# Crystals of space group P-62m with their computed lattice parameter c and formation energy

We calculated the lattice parameter c and formation energy for 6 crystals of space group P-62m using SOGGA in VASP, and the results are gathered in the table. The mean atomic mass column is derived from the formula and is not a computed property.

```
crystal	mean atomic mass (u)	c (Å)	formation energy (eV/atom)
TiPdGe	76	3.68	-0.78
TiNiGe	60	3.67	-0.75
TiRuGe	74	3.55	-0.69
Pd2Ge	95	3.34	-0.61
NiPdGe	79	2.91	-0.42
Ni2Ge	63	2.79	-0.41
```

The lattice parameter c spans a range from 2.79 Å for Ni2Ge up to 3.68 Å for TiPdGe, which mark the smallest and largest values in the set. Sorting the crystals by formation energy gives exactly the reverse of the order by lattice parameter c, with no exceptions.